Table of effective electron mass, density and formation energy for crystals of four elements

For 7 crystals of four elements, effective electron mass, density and formation energy were calculated with vdW-DF2 using SIESTA. The results are listed below. The mean atomic mass is not a calculated result. It follows from the formula.

```
crystal              electron mass (mₑ)  density (g/cm³)  mean atomic mass (u)  formation energy (eV/atom)
Li8PH2N (I-4)                      0.49             1.14                   8.5                      -0.655
Zn3CdSe2S2 (P3m1)                  0.08             4.46                  66.3                      -0.896
Si2GeSnO8 (C2)                     0.59             3.43                  31.3                      -2.040
HfIn2SiO7 (Cm)                     0.40             5.64                  49.8                      -2.507
Ba3Ti2SnO9 (Pmm2)                  0.64             5.79                  51.4                      -3.226
ScTaSi2O8 (I-4m2)                  1.94             5.15                  34.2                      -3.228
Ba3Zr2SnO9 (P4/mmm)                0.40             5.98                  57.1                      -3.376
```

The table shows a tendency for density to be lower where formation energy is higher. Zn3CdSe2S2 and Si2GeSnO8 do not fit this pattern. Formation energy is higher for Zn3CdSe2S2 (-0.896 eV/atom against -2.040 eV/atom), while its density is higher (4.46 g/cm³ against 3.43 g/cm³).